Results for films with (110) faces that contain selenium: electron affinity, band gap, ionisation energy and surface energy

We calculated the electron affinity, band gap, ionisation energy and surface energy of 9 films with (110) faces that contain selenium with PBEsol, using Quantum ESPRESSO 7.5, and collect the values below.

| crystal | crystal structure | film | electron affinity (eV) | band gap (eV) | ionisation energy (eV) | surface energy (J/m²) |
|---|---|---|---|---|---|---|
| CdSe(110) | zinc blende | 4.3 Å | 3.8 | 1.9 | 5.7 | 0.3 |
| CaSe(110) | rock salt | 4.2 Å | 2.3 | 2.6 | 4.9 | 0.7 |
| Pb5Te4Se(110) | I4/mmm | 6.4 Å | 3.5 | 0.9 | 4.4 | 0.2 |
| ZnSe(110) | zinc blende | 11.9 Å | 4.0 | 1.7 | 5.7 | 0.4 |
| Na2Se(110) | antifluorite | 19.4 Å | 2.7 | 1.9 | 4.6 | 0.4 |
| Pb5TeSe4(110) | C2/m | 8.2 Å | 3.8 | 0.9 | 4.7 | 0.4 |
| GaCuSe2(110) | I-42d | 7.9 Å | 4.0 | 1.1 | 5.1 | 0.4 |
| ZnSe2(110) | Pa-3 | 6.6 Å | 4.3 | 0.8 | 5.1 | 0.5 |
| AlCuSe2(110) | I-42d | 5.9 Å | 4.9 | 0.6 | 5.5 | 0.4 |

Of all entries, CaSe(110) has the largest band gap, 2.6 eV, and AlCuSe2(110) the smallest, 0.6 eV. The electron affinity and the band gap tend to move in opposite directions. Where the electron affinity is larger, the band gap is mostly smaller. Compare ZnSe(110) and Pb5Te4Se(110): the electron affinity is 4.0 eV for ZnSe(110) and 3.5 eV for Pb5Te4Se(110), while the band gap is 1.7 eV and 0.9 eV. Against the tendency, the band gap of ZnSe(110) is larger.